Here are 7 single layers with their ionisation energy and electron affinity, calculated with PBE+D2 using Quantum ESPRESSO. These calculations start from structures that had already been relaxed with rev-vdW-DF2.

| crystal | ionisation energy (eV) | electron affinity (eV) |
|---|---|---|
| GeSnPCl | 5.6 | 4.461 |
| MoSe2 | 5.3 | 3.783 |
| CrCl3 | 6.6 | 4.822 |
| NiCl2 | 6.5 | 5.407 |
| InB2N3 | 5.2 | 2.001 |
| GeSb2Te4 | 4.9 | 4.088 |
| CdSnP2S6 | 5.7 | 3.795 |

CrCl3 has the highest ionisation energy in the table, at 6.6 eV, and GeSb2Te4 the lowest, at 4.9 eV. Broadly speaking, a crystal with a larger electron affinity also has a higher ionisation energy, but the pattern is not strict. GeSb2Te4 and MoSe2 go the other way. The electron affinity is 4.088 eV for GeSb2Te4 and 3.783 eV for MoSe2, so larger for GeSb2Te4, but the ionisation energy of GeSb2Te4 is lower, 4.9 eV against 5.3 eV. The 3 crystals that contain chlorine have a mean ionisation energy of 6.2 eV, and the others one of 5.3 eV.